## Computed elastic constant C33 and lattice parameter c for crystals of space group P4/mmm that contain fluorine

The table below lists the elastic constant C33 and lattice parameter c of 6 crystals of space group P4/mmm that contain fluorine, calculated with PBEsol in SIESTA.

| crystal | C33 (GPa) | c (Å) |
|---|---|---|
| TaSF2 | 397.9 | 4.65 |
| CuSnPF | 326.5 | 4.52 |
| CuGePF | 322.4 | 4.47 |
| YHF2 | 101.5 | 4.24 |
| ScH2F | 293.8 | 3.99 |
| K2PdF4 | 45.8 | 3.45 |

Values of the elastic constant C33 extend from 397.9 GPa in the case of TaSF2 to 45.8 GPa in the case of K2PdF4. A larger lattice parameter c tends to go with a higher elastic constant C33, although the relation is not strict. Against this tendency, the elastic constant C33 of YHF2 is lower than that of ScH2F, 101.5 GPa as opposed to 293.8 GPa, even though YHF2 has the larger lattice parameter c of the two (4.24 Å as opposed to 3.99 Å).